Band gaps of crystals that contain magnesium

For 8 crystals that contain magnesium, the band gaps were calculated with HSE06 using VASP, and the results are given below. These calculations started from structures that had already been relaxed with PBEsol. The mean atomic mass was not a result of the calculations. It followed directly from the formula.

```
crystal,band gap (eV),mean atomic mass (u)
MgHfO3 (I4/mcm),3.572,50
Mg5Cd3S8 (Cmm2),3.451,45
Mg2FeNiF8 (Immm),3.265,26
Y2MgS4 (spinel),2.778,47
MgCd3Se2S2 (Amm2),2.241,73
MgHg2Te3 (I-4m2),0.887,135
MgCdHg2Te4 (Pc),0.818,131
Ba2Sr2Mg2P3Cl3 (Cm),0.636,58
```

MgHfO3 had the largest band gap in the table (3.572 eV), and Ba2Sr2Mg2P3Cl3 had the smallest band gap (0.636 eV). Band gap and mean atomic mass tended to move in opposite directions: where the band gap was larger, the mean atomic mass was mostly lower. MgHfO3 was an exception when compared with Mg2FeNiF8. Its band gap was larger, 3.572 eV against 3.265 eV, and yet its mean atomic mass was higher, 50 u against 26 u.